### Computed values of minimum direct gap and ionisation energy for films with (11-20) faces

Every value in the table below is a calculated one: VASP was used with HSEsol to obtain the minimum direct gap and ionisation energy of 12 films with (11-20) faces. The structures themselves come from an earlier relaxation with LDA, not from the method used for the properties.

| crystal | crystal structure | film | minimum direct gap (eV) | ionisation energy (eV) |
|---|---|---|---|---|
| Na2YTlF8(11-20) | – | 8 Å, Tl at the surface | 5.67 | 9.206 |
| MgSnSeS(11-20) | R3m | 5.9 Å | 2.58 | 5.307 |
| AlIn2Sb3(11-20) | P3m1 | 4.5 Å | 1.96 | 5.354 |
| Cd2TeSe(11-20) | P3m1 | 6.6 Å | 2.57 | 6.155 |
| NaNbSeS(11-20) | P-6m2 | 8.5 Å | 0.64 | 4.051 |
| TlBiTeSe(11-20) | R3m | 8.7 Å | 1.42 | 4.898 |
| ScAlN2(11-20) | R3m | 9.7 Å | 3.15 | 4.939 |
| Hg2TeSe(11-20) | P3m1 | 4.4 Å | 2.27 | 5.742 |
| CdHgSeS(11-20) | R3m | 4.2 Å | 2.45 | 6.133 |
| NaYF4(11-20) | R-3m | 5.7 Å | 7.98 | 9.258 |
| Al2InSb3(11-20) | P3m1 | 6.6 Å | 0.83 | 5.274 |
| BP(11-20) | wurtzite | 9.5 Å | 2.40 | 5.931 |

NaYF4(11-20) stands out with the highest ionisation energy in the table (9.258 eV), while the lowest ionisation energy belongs to NaNbSeS(11-20) (4.051 eV). If you sort the table by minimum direct gap, you will find that a larger minimum direct gap generally means a higher ionisation energy. ScAlN2(11-20) and Hg2TeSe(11-20) are an example that does not fit. Although the minimum direct gap of ScAlN2(11-20) is larger (3.15 eV, versus 2.27 eV for Hg2TeSe(11-20)), its ionisation energy is lower (4.939 eV, versus 5.742 eV). The 3 crystals that contain sodium have a mean ionisation energy of 7.505 eV, while the rest average 5.526 eV.